For this exercise, the change in volume per atom and distance to the site's neighbours of 11 boron-doped crystals were calculated with SevenNet-l3i5, using SevenNet, and collected in the table below.

```
crystal,crystal structure,defect,change in volume (%),mean distance to neighbours (Å)
SiC,wurtzite,"B-doped, −0.75% biaxial strain in the (0001) plane, cell of 36 atoms",0.5,1.9645
ZnS,P6_3mc,"B-doped, cell of 32 atoms",-2.7,2.0223
Zr3CN2,I4/mmm,"B-doped, cell of 30 atoms",1.1,2.3569
SiO2,C2,"B-doped, cell of 24 atoms",-4.5,1.4751
Si5C,P3m1,"B-doped, cell of 24 atoms",-4.5,2.0222
GaAlN2,Cm,"B-doped, cell of 32 atoms",-3.6,1.6941
GeNi2O4,spinel,"B-doped, cell of 28 atoms",-6.4,1.5438
GeN2,Pa-3,"B-doped, cell of 24 atoms",1.7,1.4092
C,diamond,"B-doped, cell of 32 atoms",0.8,1.6105
Si,diamond,"B-doped, cell of 32 atoms",-2.9,2.0532
Zr2SnC,P6_3/mmc,"B-doped, cell of 32 atoms",0.7,2.3766
```

Knowing the distance to the site's neighbours of a crystal in this set did not tell us much about its change in volume per atom.